Computed mean nearest-neighbour distance, maximum atomic spin moment and formation energy for a set of crystals that contain iron

Listed below are the mean nearest-neighbour distance, maximum atomic spin moment and formation energy of 12 crystals that contain iron, each of them calculated at the PBEsol level with VASP 6.6.1.

| crystal | mean nearest-neighbour distance (Å) | max. spin moment of an atom (μB) | formation energy (eV/atom) |
|---|---|---|---|
| FePb2TeO6 (Fm-3m) | 2.166 | 3.7 | −1.15 |
| Li2FeP2Se6 (P312) | 2.342 | 3.2 | −0.42 |
| TaFeSe2O2 (P2/m) | 2.166 | 3.1 | −1.22 |
| FeNi2Pt3 (P2/m) | 2.608 | 2.9 | −0.14 |
| FeNiPd (Imm2) | 2.526 | 2.9 | −0.03 |
| BaFe2SnO6 (R32) | 2.030 | 2.7 | −1.62 |
| FeNi2 (Pmmm) | 2.452 | 2.6 | −0.04 |
| Fe5Ni3 (C2) | 2.416 | 2.5 | 0.02 |
| Mn2FeCo (P4/mmm) | 2.411 | 2.3 | 0.05 |
| Fe3Ni (C2/m) | 2.421 | 2.3 | 0.07 |
| Fe4AsP (P4mm) | 2.247 | 1.9 | −0.32 |
| FeAgO2 (C2/m) | 2.087 | 1.4 | −0.82 |

The highest formation energy in the table is found for Fe3Ni, namely 0.07 eV/atom, and the lowest for BaFe2SnO6, namely −1.62 eV/atom. On the whole, crystals with a larger mean nearest-neighbour distance also tend to have a higher formation energy, although the tendency is not without exceptions.

FeNi2Pt3 runs against this tendency: its mean nearest-neighbour distance of 2.608 Å is larger than that of Mn2FeCo (2.411 Å), yet its formation energy, −0.14 eV/atom, is lower than the 0.05 eV/atom found for Mn2FeCo. The mean formation energy is −1.20 eV/atom among the 4 crystals that contain oxygen and −0.10 eV/atom among those that do not.

It should be kept in mind that such calculations do not establish whether every one of these crystals can be synthesised, and some are known only as hypothetical structures.